We calculated the gap between filled and empty levels and maximum atomic spin moment of 6 point defects in crystals that contain silicon with PBEsol, using VASP, and collect the values below. The crystal structures had been relaxed with PBE before these calculations.

```
crystal   crystal structure                        defect  gap between filled and empty levels (eV)  max. spin moment of an atom (μB)
Si3N4                 I-43d  Si vacancy, cell of 27 atoms                                      0.00                              0.44
Si2GeN4               I-42d  Si vacancy, cell of 27 atoms                                      0.00                              0.47
TiSiO4                   C2                       12.5% F                                      0.00                              0.46
In2Si2O7               C2/m  Si vacancy, cell of 32 atoms                                      0.08                              0.85
SiGe3O8                P2/m                       3.12% N                                      0.65                              0.53
SiO2               P4_12_12  Si vacancy, cell of 23 atoms                                      0.72                              0.76
```

The maximum atomic spin moment and the gap between filled and empty levels tend to move together. Where the maximum atomic spin moment is larger, the gap between filled and empty levels is mostly larger too. Compare the Si vacancy in In2Si2O7 and SiGe3O8 with 3.12% N: the maximum atomic spin moment is 0.85 μB for the Si vacancy in In2Si2O7 and 0.53 μB for SiGe3O8 with 3.12% N, while the gap between filled and empty levels is 0.08 eV and 0.65 eV. Against the tendency, the gap between filled and empty levels of the Si vacancy in In2Si2O7 is smaller.